### Calculated minimum direct gaps of crystals that contain oxygen

The table below lists the minimum direct gaps of 21 crystals that contain oxygen, calculated with LDA (VWN) in FLEUR. Prior to these calculations, all structures had been relaxed using PBE. The mean atomic mass is not a product of the calculations. It is fixed by the chemical formula.

```
crystal             minimum direct gap (eV)  mean atomic mass (u)
HfO2 (rutile)                           3.7                    70
HfO2 (P2_1/c)                           3.9                    70
PbTiO3 (P4mm)                           2.8                    61
In2CdO4 (spinel)                        0.8                    58
ZrHfO4 (P2_1/m)                         4.2                    56
HfSn3O8 (C2/m)                          1.5                    55
Ba2TiSnO6 (P4/mmm)                      1.8                    54
La2TiRuO6 (R-3)                         0.9                    52
Ce2ZrO6 (I4/mmm)                        2.0                    52
Ba2ZrTiO6 (Fm-3m)                       2.3                    51
SrHfAl2O6 (R32)                         3.6                    42
ZrHfTi2O8 (P-1)                         2.1                    41
NbNO (I4_1md)                           1.4                    41
Mg5HgO6 (P2/m)                          1.5                    35
YAlO3 (I4/mcm)                          3.6                    33
YAlO3 (R-3c)                            5.0                    33
Mg2Zn3O5 (R-3m)                         1.6                    32
ZrMoH2O6 (R-3)                          1.9                    29
ZrSi3O8 (P2/m)                          1.2                    25
Si2N2O (Cmc2_1)                         4.7                    20
BeO (zinc blende)                       7.4                    13
```

Of the crystals in the table, BeO has the largest minimum direct gap (7.4 eV) and In2CdO4 the smallest (0.8 eV). The table does not suggest any clear connection between the minimum direct gap and the mean atomic mass. The 3 crystals that contain aluminium have a mean minimum direct gap of 4.1 eV, the remaining ones a mean of 2.5 eV.